### Calculated layer spacing and minimum direct gap of sheets that contain hafnium

The table below lists 12 sheets that contain hafnium with their layer spacing and minimum direct gap, all calculated with r2SCAN+D3(BJ) in VASP 6.6.1.

| crystal | form | layer spacing (Å) | minimum direct gap (eV) |
|---|---|---|---|
| HfSeS | turned 180°, Se over S | 6.622 | 1.89 |
| ZrHf2Te2S4 | 2 layers | 6.494 | 1.21 |
| Hf2TeSeS2 | 2 layers | 6.306 | 0.38 |
| ZrHf2Se5S | 2 layers | 6.181 | 1.02 |
| ZrHf2Se2S4 | 2 layers | 6.011 | 1.25 |
| HfPtSe2S2 | 2 layers | 5.998 | 0.85 |
| Hf3SeS5 | 3 layers | 5.977 | 1.89 |
| HfSnS4 | 2 layers | 5.950 | 1.38 |
| HfPt3Te4Se4 | 2 layers | 5.924 | 0.44 |
| HfS2 | 4 layers | 5.894 | 2.27 |
| HfPtS4 | 2 layers | 5.795 | 1.41 |
| HfPt3Se5S3 | 2 layers | 5.736 | 0.99 |

The largest layer spacing in the table belongs to HfSeS (6.622 Å), and the smallest to HfPt3Se5S3 (5.736 Å). We see no clear link between the minimum direct gap and the layer spacing for these crystals.